Crystals that contain scandium: calculated formation energies

This table covers 12 crystals that contain scandium. The columns give formation energies, calculated with SCAN using VASP. The mean atomic mass is not a result of the calculations. It follows from the formula.

| crystal | structure | formation energy (eV/atom) | mean atomic mass (u) |
|---|---|---|---|
| LaScF6 | P2/m | -4.2253 | 37.23 |
| NaScF4 | R-3m | -3.8460 | 23.99 |
| ScAl3O6 | Cm | -3.4142 | 22.19 |
| KScZr2O6 | Pmm2 | -3.3835 | 36.25 |
| Sc2AlInO6 | P-6m2 | -3.1630 | 32.77 |
| KScSiO4 | P6_3 | -3.1538 | 25.16 |
| Sc2TeSe | R-3m | -1.5064 | 74.12 |
| Sc2GeSe | R-3m | -1.3959 | 60.38 |
| Sc2AlInN4 | Cmmm | -1.3489 | 35.97 |
| ScAuSe2 | R-3m | -1.1669 | 99.97 |
| Sc3Al3Ga2Ni | P-62m | -0.7730 | 45.99 |
| ScGaSb2 | P3m1 | -0.2619 | 89.55 |

Of all entries, ScGaSb2 has the highest formation energy (-0.2619 eV/atom). LaScF6 has the lowest (-4.2253 eV/atom). As a tendency, a higher formation energy goes with a higher mean atomic mass. KScSiO4 and LaScF6 go against the tendency. The formation energy is higher for KScSiO4, at -3.1538 eV/atom against -4.2253 eV/atom. Its mean atomic mass is still lower, at 25.16 u against 37.23 u. Averaged over the 4 crystals that contain oxygen, the formation energy is -3.2786 eV/atom. The remaining crystals give -1.8155 eV/atom.